In this example, VASP and rSCAN were used to calculate the minimum direct gaps for 7 crystals that contain sulfur, and the results are collected in the table below. The structures used here were relaxed beforehand with a different method, PBE+D3(BJ). The mean atomic mass in the table is not a calculated result. It follows directly from the chemical formula.

```
crystal	structure	mean atomic mass (u)	minimum direct gap (eV)
Bi4Te4SeS	C2/m	145.74	0.292
TiSnSe2S2	P3m1	64.77	0.428
WMoSe2S2	P-6m2	83.64	0.754
Mo2TeS3	P3m1	69.28	1.002
ZrPtS4	P2/m	69.09	1.020
ZrS2	CdI2 type	51.78	1.683
SnS2	CdI2 type	60.94	2.138
```

Next, compare minimum direct gap and mean atomic mass. In this table, a larger minimum direct gap usually goes along with a lower mean atomic mass. Looking closely, Mo2TeS3 and TiSnSe2S2 do not fit the pattern. The minimum direct gap is 1.002 eV for Mo2TeS3 and 0.428 eV for TiSnSe2S2, while the mean atomic mass is 69.28 u for Mo2TeS3 and 64.77 u for TiSnSe2S2, so the mean atomic mass of Mo2TeS3 is higher. Looking down the column, SnS2 has the largest minimum direct gap in the table (2.138 eV), while Bi4Te4SeS has the smallest (0.292 eV). If we average separately, the 3 crystals that contain selenium reach a mean minimum direct gap of 0.491 eV, and the rest reach 1.461 eV.